Computed band gaps for crystals of space group Cmmm

Using VASP, the band gaps were calculated at the G0W0@PBE level for 15 crystals of space group Cmmm, and the values are summarised in the following table. The structures were not relaxed in this step but had already been optimised with PBE. Unlike the other columns, the mean atomic mass is obtained from the formula rather than from the calculations.

\begin{tabular}{lrr}
\hline
crystal & mean atomic mass (u) & band gap (eV) \\
\hline
Li4BrCl3 & 27 & 7.874 \\
Si3GeO8 & 24 & 6.193 \\
MgZnCl4 & 39 & 5.647 \\
Al3InN4 & 31 & 3.950 \\
Ta2O5 & 63 & 3.345 \\
HfSn3O8 & 55 & 2.978 \\
YAl3N4 & 28 & 2.622 \\
ScAl2InN4 & 34 & 2.619 \\
Sc2AlInN4 & 36 & 1.799 \\
VInO4 & 38 & 1.629 \\
TaAsO4 & 53 & 1.567 \\
TaSbO4 & 61 & 1.526 \\
VGaO4 & 31 & 1.517 \\
VAlO4 & 24 & 1.377 \\
AlIn3N4 & 53 & 0.825 \\
\hline
\end{tabular}

The mean atomic mass gives no useful indication of the band gap for the crystals listed here. Of the crystals considered, Li4BrCl3 has the largest band gap, at 7.874 eV, whereas AlIn3N4, at 0.825 eV, has the smallest.